Calculated values of change in volume per atom and distance to the site's neighbours for 13 point defects in crystals that contain indium follow. All runs used PET-OMat-S+D3(BJ) in UPET.

```
crystal,crystal structure,defect,change in volume (%),mean distance to neighbours (Å)
MgAlInO4,R3m,"Sn-doped, cell of 28 atoms",4.45,2.072
InGaZnO4,R3m,"Hg-doped, cell of 28 atoms",3.54,2.167
Al3In2As5,C2,"Sn-doped, cell of 30 atoms",1.80,2.631
Sc3InO6,R3,"Pb-doped, cell of 40 atoms",1.27,2.351
AlGaIn2N4,P3m1,"Pb-doped, cell of 48 atoms",0.98,2.225
GaInSbP,P3m1,"As-doped, cell of 32 atoms",0.76,2.592
ScIn3O6,R3,"Zr-doped, cell of 40 atoms",0.47,2.129
YScInN3,C2/m,16.7% Cd,0.37,2.478
InCuTe2,I-42d,5% Bi,0.25,2.746
ScAl2InN4,I-4,"Sn-doped, cell of 32 atoms",0.18,2.103
InN,wurtzite,"5.56% C, −1.5% biaxial strain in the (0001) plane",0.13,2.137
AlInP2,P3m1,25% Zn,-0.06,2.388
InCuSe2,I-42d,25% As,-0.30,2.620
```

The distance to the site's neighbours is largest for InCuTe2 with 5% Bi (2.746 Å) and smallest for Sn-doped MgAlInO4 (2.072 Å). Distance to the site's neighbours and change in volume per atom show no clear relation in this table. The change in volume per atom of Sn-doped Al3In2As5 is 1.80 %, that of InCuSe2 with 25% As -0.30 %, although their distance to the site's neighbours is nearly the same (2.631 Å against 2.620 Å).